Density and volume per atom for a set of crystals of space group I4_1md

Each row of the table is one of 8 crystals of space group I4_1md, and the columns give its density and volume per atom. The numbers were calculated in VASP 6.6.1 with PBEsol.

```
crystal,density (g/cm³),volume per atom (Å³)
PtH4,8.55,7.74
ZrSiO4,4.93,10.29
TaNbO4,8.01,11.67
TiAlGa,5.24,15.26
TaGe,12.03,17.51
LaPtGe,10.04,22.41
SrPdTe,6.76,26.35
Bi2Te3,7.38,36.05
```

The density and the volume per atom do not follow each other in any clear way here. The density follows directly from two numbers: the mean atomic mass and the volume per atom. Mass in u over volume in Å³, times 1.6605, gives g/cm³. The density ranges from 4.93 g/cm³ for ZrSiO4 to 12.03 g/cm³ for TaGe.